## Calculated formation energy and volume per atom of crystals that contain tantalum

The formation energy and volume per atom of 16 crystals that contain tantalum were calculated with r2SCAN, using the unnamed plane-wave code, and are collected in the table.

```json
[
  {"crystal": "TaSi3C4", "structure": "P3m1", "formation energy (eV/atom)": -0.16, "volume per atom (Å³)": 11.30},
  {"crystal": "Ti3TaSi2Ge2", "structure": "Pmmm", "formation energy (eV/atom)": -0.40, "volume per atom (Å³)": 15.52},
  {"crystal": "TaNb5N6", "structure": "P-62m", "formation energy (eV/atom)": -1.30, "volume per atom (Å³)": 10.65},
  {"crystal": "TaPt", "structure": "P4/mmm", "formation energy (eV/atom)": -0.69, "volume per atom (Å³)": 16.12},
  {"crystal": "Ta5NbN6", "structure": "P-62m", "formation energy (eV/atom)": -1.26, "volume per atom (Å³)": 10.61},
  {"crystal": "TaIr", "structure": "P4/mmm", "formation energy (eV/atom)": -0.64, "volume per atom (Å³)": 15.84},
  {"crystal": "K2TaNbO6", "structure": "Fm-3m", "formation energy (eV/atom)": -2.85, "volume per atom (Å³)": 12.74},
  {"crystal": "Ta3Nb", "structure": "Fm-3m", "formation energy (eV/atom)": 0.01, "volume per atom (Å³)": 18.04},
  {"crystal": "TaNbH2O6", "structure": "R3", "formation energy (eV/atom)": -2.10, "volume per atom (Å³)": 8.98},
  {"crystal": "TaNi3", "structure": "P6_3/mmc", "formation energy (eV/atom)": -0.32, "volume per atom (Å³)": 11.98},
  {"crystal": "TaNb2CN2", "structure": "Amm2", "formation energy (eV/atom)": -1.01, "volume per atom (Å³)": 11.03},
  {"crystal": "TaNbN2", "structure": "Amm2", "formation energy (eV/atom)": -1.28, "volume per atom (Å³)": 10.63},
  {"crystal": "Li2TaNbO6", "structure": "R3", "formation energy (eV/atom)": -2.87, "volume per atom (Å³)": 10.54},
  {"crystal": "Ta2CN", "structure": "Cmc2_1", "formation energy (eV/atom)": -0.84, "volume per atom (Å³)": 11.10},
  {"crystal": "TiTaMo2Si4", "structure": "Pmm2", "formation energy (eV/atom)": -0.29, "volume per atom (Å³)": 15.05},
  {"crystal": "TiTaV2Si4", "structure": "Pmm2", "formation energy (eV/atom)": -0.33, "volume per atom (Å³)": 14.15}
]
```

- The largest volume per atom belongs to Ta3Nb (18.04 Å³) and the smallest to TaNbH2O6 (8.98 Å³).
- Crystals with a higher formation energy mostly have a larger volume per atom as well.
- Compare TaSi3C4 with TaPt: the formation energy is -0.16 eV/atom and -0.69 eV/atom respectively, so TaSi3C4 has the higher formation energy, yet its volume per atom is smaller (11.30 Å³ against 16.12 Å³).
- The 5 crystals that contain nitrogen have a mean volume per atom of 10.80 Å³. The others average 13.66 Å³.